**Table of surface energy, density of states near the Fermi level and mean nearest-neighbour distance: films with (010) faces**

Below are the surface energy, density of states near the Fermi level and mean nearest-neighbour distance of 15 films with (010) faces, as calculated using PBEsol in Quantum ESPRESSO 7.5.

<table>
<tr><th>crystal</th><th>crystal structure</th><th>film</th><th>surface energy (J/m²)</th><th>DOS within 0.2 eV of the Fermi level (states/eV per atom)</th><th>mean nearest-neighbour distance (Å)</th></tr>
<tr><td>NbW(010)</td><td>Cmme</td><td>6.8 Å</td><td>3.071</td><td>1.00</td><td>2.726</td></tr>
<tr><td>NbWMo2(010)</td><td>Cmmm</td><td>9.0 Å</td><td>3.076</td><td>0.76</td><td>2.684</td></tr>
<tr><td>HfTiGe2(010)</td><td>Amm2</td><td>7.6 Å</td><td>1.801</td><td>0.77</td><td>2.664</td></tr>
<tr><td>VPt2(010)</td><td>Immm</td><td>9.4 Å</td><td>3.109</td><td>1.17</td><td>2.623</td></tr>
<tr><td>NbMo5(010)</td><td>Cmmm</td><td>4.5 Å</td><td>2.924</td><td>1.04</td><td>2.535</td></tr>
<tr><td>ZrTiSi4(010)</td><td>P-1</td><td>10.0 Å</td><td>1.869</td><td>0.50</td><td>2.473</td></tr>
<tr><td>CoNi2Pt2(010)</td><td>Imm2</td><td>3.6 Å</td><td>2.373</td><td>1.55</td><td>2.387</td></tr>
<tr><td>TiVS2(010)</td><td>Pmc2_1</td><td>17.4 Å</td><td>1.849</td><td>0.66</td><td>2.326</td></tr>
<tr><td>NiPtSi2(010)</td><td>Pmc2_1</td><td>5.8 Å</td><td>2.302</td><td>0.63</td><td>2.301</td></tr>
<tr><td>Zr4CN3(010)</td><td>C2/m</td><td>4.9 Å</td><td>3.188</td><td>0.48</td><td>2.214</td></tr>
<tr><td>Ta3NbC4(010)</td><td>C2/m</td><td>4.7 Å</td><td>3.722</td><td>0.63</td><td>2.162</td></tr>
<tr><td>HfTiNbN3(010)</td><td>Imm2</td><td>8.7 Å</td><td>1.635</td><td>0.43</td><td>2.125</td></tr>
<tr><td>HfTi3N2(010)</td><td>Amm2</td><td>7.0 Å</td><td>2.423</td><td>0.84</td><td>2.051</td></tr>
<tr><td>Ti2VCN2(010)</td><td>Immm</td><td>8.3 Å</td><td>1.535</td><td>0.38</td><td>1.997</td></tr>
<tr><td>TaCrO4(010)</td><td>Cmmm</td><td>9.8 Å</td><td>0.711</td><td>0.17</td><td>1.937</td></tr>
</table>

- The highest density of states near the Fermi level belongs to CoNi2Pt2(010) (1.55 states/eV per atom) and the lowest to TaCrO4(010) (0.17 states/eV per atom).
- Crystals whose mean nearest-neighbour distance is larger mostly show a higher density of states near the Fermi level as well.
- ZrTiSi4(010) and HfTi3N2(010) are an exception: the mean nearest-neighbour distance of ZrTiSi4(010) is larger (2.473 Å against 2.051 Å), but its density of states near the Fermi level of 0.50 states/eV per atom is lower than that of HfTi3N2(010) (0.84 states/eV per atom).
- The comparison of NbWMo2(010) with CoNi2Pt2(010) also runs counter to the pattern. The mean nearest-neighbour distance is larger for NbWMo2(010) (2.684 Å against 2.387 Å), whereas the density of states near the Fermi level of NbWMo2(010) is lower (0.76 states/eV per atom against 1.55 states/eV per atom).